We look at 11 crystals of three elements in this table. The maximum zone-centre phonon frequency without LO shift and mean nearest-neighbour distance were calculated with r2SCAN, using the unnamed code.

```
crystal          max. phonon at Γ, no LO shift (cm⁻¹)  mean nearest-neighbour distance (Å)
InCuAg2 (I-4m2)                                   167                                 2.86
Cu2PtW (P4/mmm)                                   198                                 2.65
InAlSb2 (R3m)                                     310                                 2.71
GaAlSb2 (R3m)                                     320                                 2.66
HfSiSe (P4/nmm)                                   342                                 2.68
Hf2Ni3S2 (R-3m)                                   350                                 2.34
ZrMoSi2 (R-3m)                                    358                                 2.55
TiAl2Ru (F-43m)                                   386                                 2.65
CrFeO3 (R-3)                                      657                                 1.94
Si4GeC3 (P-43m)                                   665                                 1.99
ScGa3O6 (R3)                                      683                                 1.94
```

- The maximum zone-centre phonon frequency without LO shift spans a range from 167 cm⁻¹ for InCuAg2 to 683 cm⁻¹ for ScGa3O6.
- Crystals with a larger mean nearest-neighbour distance tend to have a lower maximum zone-centre phonon frequency without LO shift.
- Compare HfSiSe with Cu2PtW. The mean nearest-neighbour distance is 2.68 Å for HfSiSe and 2.65 Å for Cu2PtW. By the tendency, you would expect the opposite of what we find: the maximum zone-centre phonon frequency without LO shift of HfSiSe is higher, 342 cm⁻¹ against 198 cm⁻¹.
- Also look at TiAl2Ru and Hf2Ni3S2. With 2.65 Å, TiAl2Ru has a larger mean nearest-neighbour distance than Hf2Ni3S2, which has 2.34 Å. The maximum zone-centre phonon frequency without LO shift does not follow. It is 386 cm⁻¹ for TiAl2Ru and 350 cm⁻¹ for Hf2Ni3S2. So the maximum zone-centre phonon frequency without LO shift of TiAl2Ru is higher.